Films that contain lead: electron affinity, band gap and surface energy

Below are the electron affinity, band gap and surface energy of 8 films that contain lead. Each value comes from an r2SCAN calculation carried out in the unnamed plane-wave code.

| crystal | crystal structure | film | electron affinity (eV) | band gap (eV) | surface energy (J/m²) |
|---|---|---|---|---|---|
| Pb5Te2Se2S(11-20) | R3m | 4.4 Å | 3.2 | 1.77 | 0.21 |
| SnPbTeS(11-20) | R3m | 4.4 Å | 3.3 | 1.47 | 0.15 |
| SnPb3O6(11-20) | R-3 | 11.9 Å | 4.3 | 1.16 | 0.82 |
| SnPbSe2(11-20) | R-3m | 13.0 Å | 3.6 | 0.93 | 0.24 |
| PbSbS2Br(100) | C2/m | 20.5 Å | 4.3 | 0.91 | 0.18 |
| Ba2SnPbO6(100) | I4/m | 8.9 Å | 5.3 | 0.86 | 1.09 |
| Pb7Se2S5(010) | C2/m | 8.5 Å | 3.7 | 0.83 | 0.42 |
| CdPbAsP(010) | Cc | 8.6 Å | 4.5 | 0.66 | 0.53 |

Crystals with a higher surface energy tend to have a larger electron affinity as well. One exception is SnPbSe2(11-20), which has a higher surface energy than PbSbS2Br(100) (0.24 J/m² against 0.18 J/m²) but a smaller electron affinity (3.6 eV against 4.3 eV). The mean surface energy is 0.24 J/m² for the 4 crystals that contain sulfur and 0.67 J/m² for those that do not. At 1.09 J/m², the surface energy of Ba2SnPbO6(100) is the highest in the table. At the other end stands SnPbTeS(11-20), whose surface energy of 0.15 J/m² is the lowest.